### Calculated densities of states near the Fermi level of crystals of space group P4/mmm

The table lists the calculated densities of states near the Fermi level of 9 crystals of space group P4/mmm, obtained at the WC level with Quantum ESPRESSO 7.5. All crystal structures had been relaxed beforehand using PBE. The column of mean atomic masses derived from the formulas, not from the calculations.

\begin{tabular}{lrr}
\hline
crystal & DOS within 0.2 eV of the Fermi level (states/eV per atom) & mean atomic mass (u) \\
\hline
Ca2TiNbO6 & 0.197 & 31.69 \\
CoNiSi4 & 0.200 & 38.33 \\
Sr2TiNbO6 & 0.200 & 41.20 \\
Ba2TiNbO6 & 0.209 & 51.14 \\
Al2RhRu & 0.411 & 64.49 \\
Fe5Co4Pt & 0.662 & 71.00 \\
CdHgO2 & 0.181 & 86.25 \\
CdPbO2 & 0.100 & 87.90 \\
Cd2TeS & 0.252 & 96.12 \\
\hline
\end{tabular}

Among these crystals, Fe5Co4Pt had the highest density of states near the Fermi level, at 0.662 states/eV per atom, and CdPbO2 the lowest, at 0.100 states/eV per atom. Knowing the mean atomic mass of a crystal here said little about its density of states near the Fermi level. The series Ca2TiNbO6 0.197 states/eV per atom, Sr2TiNbO6 0.200 states/eV per atom, Ba2TiNbO6 0.209 states/eV per atom replaced one element by the next one down its group, and the density of states near the Fermi level rose with each step.